Crystals of space group P3m1 and their calculated mean nearest-neighbour distance and density

For 16 crystals of space group P3m1 we calculated the mean nearest-neighbour distance and density with Stillinger-Weber in LAMMPS 22 Jul 2025, and the table collects the results. The mean atomic mass is not a calculated result. It follows directly from the formula.

| crystal | mean nearest-neighbour distance (Å) | mean atomic mass (u) | density (g/cm³) |
|---|---|---|---|
| Hg3TeSe2 | 2.6589 | 147.89 | 8.209 |
| Hg6Te5Se | 2.7531 | 160.04 | 8.121 |
| Hg8Te2Se3S3 | 2.5996 | 137.06 | 8.086 |
| Cd2Hg4Te3S3 | 2.6222 | 125.51 | 7.194 |
| Zn3HgTe4 | 2.6557 | 113.39 | 6.357 |
| Cd3HgTe2S2 | 2.6004 | 107.14 | 6.121 |
| Cd6Te5Se | 2.7538 | 115.95 | 5.857 |
| ZnCd2TeSe2 | 2.5706 | 95.96 | 5.703 |
| ZnCdSe2 | 2.4941 | 83.93 | 5.557 |
| Zn3Cd3Se5S | 2.4777 | 80.02 | 5.388 |
| Cd6TeSe2S3 | 2.5699 | 88.02 | 5.385 |
| ZnSe | 2.4545 | 72.18 | 5.263 |
| Cd8Se3S5 | 2.5438 | 81.03 | 5.200 |
| ZnCd3Se2S2 | 2.5052 | 78.08 | 5.195 |
| Zn5CdSe3S3 | 2.4070 | 64.37 | 4.818 |
| Zn8TeS7 | 2.3581 | 54.69 | 4.300 |

Roughly speaking, the crystals that have the larger mean nearest-neighbour distance are also the ones with the higher mean atomic mass, though there are exceptions. Not every pair fits. For Zn3HgTe4 the mean nearest-neighbour distance is 2.6557 Å and for Hg8Te2Se3S3 it is 2.5996 Å, so Zn3HgTe4 is ahead there. Its mean atomic mass, however, is lower: 113.39 u for Zn3HgTe4, 137.06 u for Hg8Te2Se3S3. The same thing happens with Cd6Te5Se and Hg3TeSe2. Cd6Te5Se has a larger mean nearest-neighbour distance than Hg3TeSe2 (2.7538 Å versus 2.6589 Å), and still its mean atomic mass is lower, 115.95 u compared with 147.89 u. If you scan the mean nearest-neighbour distance column, the top value belongs to Cd6Te5Se with 2.7538 Å and the bottom value to Zn8TeS7 with 2.3581 Å.